## Crystals that contain yttrium: calculated density of states near the Fermi level and net spin moment per atom

This table collects calculated density of states near the Fermi level and net spin moment per atom for 13 crystals that contain yttrium, obtained with PBE in VASP. The structures were not relaxed with the method used here but with PBEsol.

```
crystal    structure  DOS within 0.2 eV of the Fermi level (states/eV per atom)  net moment per atom (μB)
BaY2MnO5        Immm                                                        0.2                      0.46
YCrAsS        P4/nmm                                                        0.3                      0.00
Y2AlCoO6       P-6m2                                                        0.4                      0.18
KYCrO3          Imm2                                                        0.4                      0.51
Y2MnCoO6       P-6m2                                                        0.4                      0.56
Y2Ti2S3O3      P-4m2                                                        0.5                      0.10
YVO3            Imma                                                        0.5                      0.40
Y2CrCoO6       P-6m2                                                        0.6                      0.46
YCrGe2          Cmcm                                                        0.6                      0.68
Y2CoNiO6       P-6m2                                                        0.7                      0.22
YRu3Sn2       P6/mmm                                                        1.0                      0.13
YRu3Pb2       P6/mmm                                                        1.0                      0.14
YIn2Ru3       P6/mmm                                                        1.0                      0.30
```

The values of net spin moment per atom span from 0.68 μB for YCrGe2 down to 0.00 μB for YCrAsS. In this set, the density of states near the Fermi level does not follow the net spin moment per atom in any clear way.